**Crystals with the fluorite structure: calculated minimum optical phonon frequency and mean nearest-neighbour distance**

Below are minimum optical phonon frequency and mean nearest-neighbour distance for 7 crystals with the fluorite structure. All numbers come from vdW-DF-cx calculations run in SIESTA 5.4.2.

| crystal | min. optical phonon at Γ (cm⁻¹) | mean nearest-neighbour distance (Å) |
|---|---|---|
| ZrSe2 | 120.2 | 2.85 |
| ZrS2 | 152.0 | 2.69 |
| TiSi2 | 210.2 | 2.58 |
| RuSi2 | 252.9 | 2.46 |
| SnO2 | 325.6 | 2.23 |
| ZrO2 | 264.4 | 2.20 |
| MgF2 | 290.8 | 2.16 |

Sorting by mean nearest-neighbour distance puts the crystals roughly, but not strictly, in order of falling minimum optical phonon frequency. Compare SnO2 with ZrO2. The mean nearest-neighbour distance of SnO2 is 2.23 Å, that of ZrO2 2.20 Å, and yet the minimum optical phonon frequency of SnO2 (325.6 cm⁻¹) is higher than that of ZrO2 (264.4 cm⁻¹). Each step down the group increases the mean nearest-neighbour distance, as the series shows: ZrO2 2.20 Å, ZrS2 2.69 Å, ZrSe2 2.85 Å. Of all entries, ZrSe2 has the largest mean nearest-neighbour distance (2.85 Å) and MgF2 the smallest (2.16 Å).